### Table of minimum direct gap, density and mean nearest-neighbour distance: crystals of four elements

For 10 crystals of four elements I calculated the minimum direct gap, density and mean nearest-neighbour distance with PBE, using GPAW 26.7.0. The results are in the table.

| crystal | minimum direct gap (eV) | density (g/cm³) | mean nearest-neighbour distance (Å) |
|---|---|---|---|
| CsSr2AsCl2 (P-6m2) | 0.5 | 3.56 | 3.2353 |
| BaPbAsBr (Pmm2) | 1.0 | 4.31 | 2.9775 |
| CaMgPI (R3m) | 2.3 | 3.36 | 2.8279 |
| CaZnPI (R3m) | 1.7 | 3.76 | 2.7293 |
| BeCd2Te2Se (I-4m2) | 0.9 | 5.40 | 2.5956 |
| Rb3NaMg4F12 (Im-3m) | 6.7 | 3.67 | 2.2115 |
| Sr2ZrSnO6 (P4/mbm) | 2.8 | 5.75 | 2.1881 |
| Ti2SnPb3O9 (P4/mmm) | 1.8 | 8.35 | 2.1495 |
| Zr2HfGeO8 (Cm) | 3.7 | 5.72 | 1.9959 |
| CaHfTa2O8 (P2) | 4.1 | 7.70 | 1.9859 |

Ti2SnPb3O9 has the highest density in the table, 8.35 g/cm³, and CaMgPI has the lowest density, 3.36 g/cm³. On the whole, the mean nearest-neighbour distance is smaller where the density is higher. I note BaPbAsBr against Rb3NaMg4F12 as an exception: the density is 4.31 g/cm³ vs. 3.67 g/cm³, so the density of BaPbAsBr is higher, while its mean nearest-neighbour distance, 2.9775 Å, is larger than the 2.2115 Å I get for Rb3NaMg4F12. Averaged over the 4 crystals that contain oxygen, the density is 6.88 g/cm³. For the rest it is 4.01 g/cm³.